We calculated the lattice parameter c, density and maximum zone-centre phonon frequency without LO shift for 11 crystals of space group Fmmm and collected the results in the table below. The method was PBE, and the program was VASP.

| crystal | c (Å) | density (g/cm³) | max. phonon at Γ, no LO shift (cm⁻¹) |
|---|---|---|---|
| In2TeS | 11.92 | 5.24 | 295.63 |
| SiGe | 9.82 | 3.60 | 466.85 |
| SiSn | 11.09 | 4.17 | 399.42 |
| Fe2Ru | 12.44 | 9.26 | 273.39 |
| NaAlAsI | 11.72 | 3.73 | 376.79 |
| W2MoSi6 | 13.69 | 8.55 | 431.90 |
| TaNb2 | 14.04 | 11.17 | 157.02 |
| Ta2Mo | 13.59 | 14.58 | 193.85 |
| WMo2 | 13.44 | 13.05 | 232.25 |
| NbMo2 | 13.53 | 9.58 | 229.20 |
| TaW2 | 13.63 | 18.15 | 188.40 |

Next we compared the maximum zone-centre phonon frequency without LO shift with the density. Crystals with a higher maximum zone-centre phonon frequency without LO shift mostly had a lower density, though not in every case. Not all crystals followed this. Compared with NaAlAsI, W2MoSi6 had a higher maximum zone-centre phonon frequency without LO shift, 431.90 cm⁻¹ against 376.79 cm⁻¹, and still a higher density, 8.55 g/cm³ against 3.73 g/cm³.

The tendency did not hold for Ta2Mo and TaNb2 either. Although Ta2Mo had a higher maximum zone-centre phonon frequency without LO shift (193.85 cm⁻¹, compared with 157.02 cm⁻¹ for TaNb2), its density (14.58 g/cm³) was higher than that of TaNb2 (11.17 g/cm³). The highest maximum zone-centre phonon frequency without LO shift in the table belonged to SiGe, with 466.85 cm⁻¹, and the lowest to TaNb2, with 157.02 cm⁻¹. Averaged over the 3 crystals that contain silicon, the maximum zone-centre phonon frequency without LO shift was 432.72 cm⁻¹. Averaged over the others, it was 243.32 cm⁻¹.